# Effective electron mass and density of crystals of three elements

Each row of the table is one of 12 crystals of three elements, and the columns give the effective electron mass and density. All values come from calculations with PBEsol, run in VASP 6.6.1.

| crystal | structure | electron mass (mₑ) | density (g/cm³) |
|---|---|---|---|
| In2BN3 | Cmc2_1 | 0.169 | 6.90 |
| TlAsF6 | R-3 | 1.018 | 5.32 |
| ZnIn2Se4 | P-42m | 0.108 | 5.46 |
| ScIn2N3 | Cmc2_1 | 0.357 | 5.83 |
| Mg3Zn5Te8 | Pm | 0.114 | 4.93 |
| LiAgS | P4/nmm | 0.166 | 5.28 |
| LuYO3 | R32 | 0.431 | 7.46 |
| ZnGa2S4 | spinel | 0.437 | 4.31 |
| Mg5Te3Se2 | I-4m2 | 0.196 | 3.63 |
| Ca3SiS | Imma | 0.685 | 2.18 |
| Al7GaN8 | Cmmm | 0.380 | 4.57 |
| TlBiI4 | Cmmm | 0.286 | 5.54 |

The density ranges from 2.18 g/cm³ for Ca3SiS to 7.46 g/cm³ for LuYO3. In this table, the effective electron mass and the density show no clear relation to each other.